Calculated formation energy, density and mean nearest-neighbour distance of crystals of space group P4/nmm

Calculations with r2SCAN in the unnamed plane-wave code gave the formation energy, density and mean nearest-neighbour distance of the 10 crystals of space group P4/nmm shown below. The mean atomic mass follows directly from each formula and is not a calculated quantity.

| crystal | formation energy (eV/atom) | density (g/cm³) | mean nearest-neighbour distance (Å) | mean atomic mass (u) |
|---|---|---|---|---|
| WS3 | -0.17 | 3.8 | 2.214 | 70 |
| YInPt2Sb | -0.71 | 10.6 | 2.756 | 143 |
| LaAgSO | -2.24 | 6.5 | 2.530 | 74 |
| YAlPt2P | -1.11 | 10.0 | 2.578 | 107 |
| RbCuAgBr4 | -0.84 | 3.9 | 2.689 | 82 |
| Cu2Sn | 0.04 | 8.7 | 2.573 | 82 |
| VSiGe | -0.22 | 6.2 | 2.573 | 51 |
| LaFeAsSe | -0.88 | 7.1 | 2.683 | 87 |
| LaFeAsO | -1.84 | 6.9 | 2.338 | 71 |
| NaHgP | -0.16 | 6.3 | 2.804 | 85 |

At the two ends of the range in density stand YInPt2Sb, with 10.6 g/cm³, and WS3, with 3.8 g/cm³. Where the density is higher, the mean atomic mass is mostly higher too.

Compare LaFeAsO and RbCuAgBr4. The density is higher for LaFeAsO (6.9 g/cm³) than for RbCuAgBr4 (3.9 g/cm³), while the mean atomic mass is lower for LaFeAsO (71 u) than for RbCuAgBr4 (82 u). The volume per atom of RbCuAgBr4 is 35.0 Å³, that of LaFeAsO is 17.2 Å³. Since density is mean atomic mass over volume per atom, the larger volume makes RbCuAgBr4 less dense than LaFeAsO, despite its heavier atoms.